Calculated electron affinity, ionisation energy and band gap of sheets that contain hafnium

For 19 sheets that contain hafnium, the electron affinity, ionisation energy and band gap were calculated with LDA using GPAW. The results are collected in the following table. Structural relaxation was carried out separately, with PBE+D3(BJ), before the present calculations.

| crystal | form | electron affinity (eV) | ionisation energy (eV) | band gap (eV) |
|---|---|---|---|---|
| Hf3Se2S4 | single layer | 5.4 | 6.01 | 0.595 |
| HfO2 | single layer | 3.7 | 8.42 | 4.684 |
| ZrHf2Se3S3 | 3 layers | 5.5 | 5.87 | 0.396 |
| HfSn2Se6 | 2 layers | 5.9 | 6.01 | 0.150 |
| ZrHf3S8 | single layer | 5.6 | 6.50 | 0.933 |
| HfS3 | 2 layers | 5.2 | 6.04 | 0.861 |
| HfSe2 | parallel, Se over Se | 5.4 | 5.63 | 0.224 |
| Zr2HfSe6 | single layer | 5.4 | 5.64 | 0.233 |
| ZrHfSe4 | 2 layers | 5.4 | 5.67 | 0.220 |
| Zr3HfS8 | 2 layers | 5.6 | 6.53 | 0.889 |
| HfS2 | turned 180°, S over S | 5.6 | 6.49 | 0.856 |
| ZrHf2Se4S2 | single layer | 5.4 | 5.80 | 0.417 |
| ZrHf2S6 | 4 layers | 5.6 | 6.47 | 0.859 |
| LiHf2CuSe5 | 2 layers | 4.6 | 4.82 | 0.259 |
| Hf4Se3S5 | 3 layers | 5.5 | 6.08 | 0.534 |
| HfSeS | 4 layers | 5.4 | 5.89 | 0.444 |
| Zr2Hf2Se3S5 | single layer | 5.6 | 6.02 | 0.431 |
| HfSn2S6 | single layer | 5.9 | 6.71 | 0.799 |
| ZrHfSe3S | single layer | 5.4 | 5.85 | 0.425 |

HfO2 shows the highest ionisation energy, 8.42 eV, whereas LiHf2CuSe5 shows the lowest, 4.82 eV. Crystals with a higher ionisation energy tend to have a larger band gap as well. HfSn2Se6 and ZrHf2Se4S2 run against this tendency. HfSn2Se6 has the higher ionisation energy of the two (6.01 eV against 5.80 eV), yet its band gap is smaller (0.150 eV against 0.417 eV). Of the crystals in the table, 12 contain selenium. Their mean ionisation energy is 5.77 eV, while that of the other crystals is 6.74 eV.